In the following table, 14 crystals that contain oxygen are compared by their mean nearest-neighbour distance and density. These values come from calculations with PET-OMat-S+D3(BJ) in UPET. The mean atomic mass is included for comparison. It is found from the formula rather than from the calculations.

```
crystal              mean nearest-neighbour distance (Å)  mean atomic mass (u)  density (g/cm³)
LuBi2BrO4 (P4/mmm)                                2.3979                 92.10              9.1
Bi2Te2O (P4/nmm)                                  2.7287                137.83              8.2
Ta2Cd2O7 (Fd-3m)                                  2.0566                 63.52              8.1
LaMgTlMoO6 (F-43m)                                2.1136                 55.95              7.4
Sr2TaGaO6 (Fm-3m)                                 2.1477                 52.19              6.9
Ba3ZrSn2O9 (P4/mmm)                               2.2549                 58.98              6.7
Ga2O3 (Pbcn)                                      1.9544                 37.49              6.4
Ga4GeO8 (C2/m)                                    1.8676                 36.89              5.5
Rb2KNb3O9 (P3m1)                                  2.0934                 42.18              5.1
SI2O6 (C2/c)                                      1.7135                 42.43              4.2
K2BaMgP2O8 (P-3m1)                                1.8369                 30.70              3.8
GeSnO4 (C2)                                       1.8036                 42.56              3.8
Ca2Ti3O8 (C2/m)                                   1.9914                 27.06              3.6
CsK2ScV2O8 (P-3m1)                                1.9933                 34.71              3.5
```

The mean nearest-neighbour distance ranges from 1.7135 Å for SI2O6 up to 2.7287 Å for Bi2Te2O. Crystals with a higher density mostly have a larger mean nearest-neighbour distance as well, although this is a tendency and not a strict rule. SI2O6 departs from this tendency: its density is higher than that of CsK2ScV2O8 (4.2 g/cm³ against 3.5 g/cm³), yet its mean nearest-neighbour distance is smaller (1.7135 Å against 1.9933 Å). Bi2Te2O and Ta2Cd2O7 have nearly the same density (8.2 g/cm³ and 8.1 g/cm³), but their mean nearest-neighbour distance is clearly different, 2.7287 Å for Bi2Te2O and 2.0566 Å for Ta2Cd2O7.

Whether all of these crystals can be made is not something these calculations can show. Some of them exist only on paper.